## Crystals that contain oxygen and their calculated density and formation energy

For 11 crystals that contain oxygen we calculated the density and formation energy with r2SCAN+rVV10 in the unnamed code, and the table collects the results.

| crystal | density (g/cm³) | formation energy (eV/atom) |
|---|---|---|
| V2O5 (Pmmn) | 3.500 | −2.4946 |
| TiO2 (I4_1/amd) | 3.905 | −3.3790 |
| Sc2GaInO6 (R3) | 5.452 | −2.9299 |
| Mg4Cd3O7 (C2/m) | 5.904 | −2.1997 |
| La2Si2O7 (Fd-3m) | 5.970 | −3.1530 |
| Ca2PbO4 (Pbam) | 6.105 | −2.4286 |
| Ge3Sn5O8 (Imm2) | 6.132 | −1.3098 |
| ThHfSi2O8 (I-4m2) | 6.838 | −3.5232 |
| CaSn2PbO6 (P4/mmm) | 7.341 | −2.0147 |
| BaHf2PbO6 (P4/mmm) | 9.312 | −3.2520 |
| Hf3SnPb2O9 (P-3m1) | 9.604 | −2.7167 |

- The density spans from 3.500 g/cm³ for V2O5 up to 9.604 g/cm³ for Hf3SnPb2O9.
- In this table there is no clear connection between the formation energy and the density.
- For the 3 crystals that contain hafnium, the density averages 8.585 g/cm³, compared with 5.539 g/cm³ for the remaining ones.